For 8 crystals that contain carbon the calculated density and mean nearest-neighbour distance are given below. The calculations used PBE+D3(BJ) and were run in VASP 6.6.1.

```
crystal,structure,density (g/cm³),mean nearest-neighbour distance (Å)
Ti2CO2,I-4m2,3.7,1.8801
Al2CO,R3m,3.0,1.9128
Si3GeSnC3,P3m1,4.7,1.9561
Sn2CO2,I-4m2,6.4,2.0488
Au4C3,R-3m,13.6,2.1017
Zr4C3,R-3m,6.5,2.2737
Hf2CS2,I4/mmm,7.3,2.3686
Hf2Se2C,I4/mmm,8.2,2.4264
```

On the whole, the density rises with the mean nearest-neighbour distance: where the mean nearest-neighbour distance is larger, the density is mostly higher too. Compare Hf2CS2 and Au4C3: mean nearest-neighbour distance 2.3686 Å and 2.1017 Å, density 7.3 g/cm³ and 13.6 g/cm³. Here the crystal with the larger mean nearest-neighbour distance has the lower density, against the trend. Hf2Se2C has the largest mean nearest-neighbour distance here, at 2.4264 Å, and Ti2CO2 the smallest, at 1.8801 Å.